Table of band gap, effective hole mass and lattice parameter b for crystals of space group P2/c that contain oxygen

Below are calculated band gap, effective hole mass and lattice parameter b for 6 crystals of space group P2/c that contain oxygen. The values come from r2SCAN+D3(BJ) calculations run in VASP 6.6.1.

```
crystal  band gap (eV)  hole mass (mₑ)   b (Å)
Hg2TeO4          0.765            0.74  4.9432
Mg2SO4           0.987            0.48  4.4132
Cu2SO4           1.067            1.77  5.0562
Cd2SO4           2.050            0.55  4.3594
Hg2SO4           2.319            0.51  4.3900
Zn2SO4           3.053            0.69  4.3363
```

Across the table, the band gap largely falls as the lattice parameter b rises. The trend does not hold for Cu2SO4 compared with Hg2TeO4. With a lattice parameter b of 5.0562 Å against 4.9432 Å, Cu2SO4 still has the larger band gap, 1.067 eV against 0.765 eV. Zn2SO4 4.3363 Å, Cd2SO4 4.3594 Å, Hg2SO4 4.3900 Å: with one element moving down its group, the lattice parameter b grows at every step. The largest lattice parameter b belongs to Cu2SO4 and the smallest lattice parameter b to Zn2SO4.